**A table of change in volume per atom, distance to the site's neighbours and density of states near the Fermi level for point defects in crystals that contain niobium**

What the table holds is the change in volume per atom, distance to the site's neighbours and density of states near the Fermi level of 9 point defects in crystals that contain niobium, and every value comes from an LDA calculation run in Quantum ESPRESSO 7.5.

| crystal | crystal structure | defect | change in volume (%) | mean distance to neighbours (Å) | DOS within 0.4 eV of the Fermi level (states/eV per atom) |
|---|---|---|---|---|---|
| Nb4O5 | P4_2/nmc | 10% N | −0.340 | 2.091 | 0.35 |
| SrNbO3 | P4/mbm | F-doped, cell of 30 atoms | 0.659 | 2.132 | 0.26 |
| Nb5C2N3 | P-6m2 | 20% Ti | −1.700 | 2.175 | 0.48 |
| Ti2Nb3N5 | P-6m2 | 25% Hf | 2.003 | 2.234 | 0.42 |
| Ta4NbC5 | R-3m | 8.33% Hf | 0.632 | 2.239 | 0.31 |
| TaNb3N4 | P-6m2 | 25% O | 1.333 | 2.250 | 0.37 |
| Nb | bcc | 6.25% Mn | −2.742 | 2.733 | 1.14 |
| Nb3Te | Pm-3n | 25% Se | −1.923 | 2.857 | 0.54 |
| Ta3Nb2 | C2/m | Pb-doped, cell of 25 atoms | 1.169 | 2.926 | 1.05 |

Broadly, crystals with a higher density of states near the Fermi level also have a larger distance to the site's neighbours, though not every pair follows this. Not every pair fits. With 0.48 states/eV per atom, Nb5C2N3 with 20% Ti has a higher density of states near the Fermi level than Ta4NbC5 with 8.33% Hf (0.31 states/eV per atom), and still its distance to the site's neighbours of 2.175 Å is smaller than that of Ta4NbC5 with 8.33% Hf, 2.239 Å.